Listed are 6 silicon vacancies with their maximum shift of a host atom and outward shift of the neighbours, as calculated with MEAM in LAMMPS 22 Jul 2025.

| crystal | crystal structure | defect | max. shift of a host atom (Å) | mean outward shift of neighbours (Å) |
|---|---|---|---|---|
| Si4C | R3m | Si vacancy (site 1 of 8), cell of 29 atoms | 0.77 | -0.28 |
| Si7C | Amm2 | Si vacancy (site 2 of 5), cell of 31 atoms | 0.42 | -0.25 |
| Si3C | P3m1 | Si vacancy (site 5 of 6), −0.5% biaxial strain in the (0001) plane, cell of 31 atoms | 0.36 | -0.19 |
| SiC | wurtzite | Si vacancy, cell of 35 atoms | 0.01 | 0.00 |
| Si13C3 | Pm | Si vacancy (site 4 of 13), cell of 31 atoms | 0.09 | 0.01 |
| Si5C | P3m1 | Si vacancy (site 1 of 5), cell of 23 atoms | 0.26 | 0.02 |

- The maximum shift of a host atom and the outward shift of the neighbours largely run against each other: a larger maximum shift of a host atom usually comes with a smaller outward shift of the neighbours.
- One exception is the Si vacancy in Si5C compared with the Si vacancy in SiC: its maximum shift of a host atom is larger (0.26 Å against 0.01 Å), but its outward shift of the neighbours is larger (0.02 Å against 0.00 Å).
- Of the crystals listed, the Si vacancy in Si4C has the largest maximum shift of a host atom (0.77 Å) and the Si vacancy in SiC the smallest maximum shift of a host atom (0.01 Å).